## Log entry, point defects in crystals that contain chlorine: change in volume per atom, maximum gap near the Fermi level and distance to the site's neighbours

What follows are 7 point defects in crystals that contain chlorine with their change in volume per atom, maximum gap near the Fermi level and distance to the site's neighbours. Every value comes from our own r2SCAN+D3(BJ) calculations in VASP.

```json
[
  {"crystal": "BiSCl", "crystal structure": "Pnma", "defect": "25% Sb", "change in volume (%)": 6.04, "max. gap near the Fermi level (eV)": 1.1, "mean distance to neighbours (Å)": 3.0117},
  {"crystal": "AgBiSCl2", "crystal structure": "Cmcm", "defect": "Zr-doped, cell of 30 atoms", "change in volume (%)": -1.74, "max. gap near the Fermi level (eV)": 1.4, "mean distance to neighbours (Å)": 2.7117},
  {"crystal": "ZrNCl", "crystal structure": "R-3m", "defect": "S-doped, cell of 24 atoms", "change in volume (%)": -0.24, "max. gap near the Fermi level (eV)": 1.9, "mean distance to neighbours (Å)": 2.8489},
  {"crystal": "Bi2BrClO2", "crystal structure": "P4mm", "defect": "Cd-doped, cell of 24 atoms", "change in volume (%)": -1.07, "max. gap near the Fermi level (eV)": 2.9, "mean distance to neighbours (Å)": 2.3793},
  {"crystal": "ScCl3", "crystal structure": "R-3", "defect": "12.5% Zr", "change in volume (%)": 0.31, "max. gap near the Fermi level (eV)": 3.6, "mean distance to neighbours (Å)": 2.5340},
  {"crystal": "MgZnCl4", "crystal structure": "P-4m2", "defect": "Al-doped, cell of 24 atoms", "change in volume (%)": 0.79, "max. gap near the Fermi level (eV)": 3.8, "mean distance to neighbours (Å)": 2.4007},
  {"crystal": "BeCl2", "crystal structure": "Ibam", "defect": "12.5% Te", "change in volume (%)": 10.68, "max. gap near the Fermi level (eV)": 3.8, "mean distance to neighbours (Å)": 2.4232}
]
```

On the whole, the maximum gap near the Fermi level goes down as the distance to the site's neighbours goes up. Expect some exceptions. An exception to watch for is BeCl2 with 12.5% Te. Its distance to the site's neighbours of 2.4232 Å is above the 2.3793 Å of Cd-doped Bi2BrClO2, and still its maximum gap near the Fermi level (3.8 eV) is larger than that of Cd-doped Bi2BrClO2 (2.9 eV).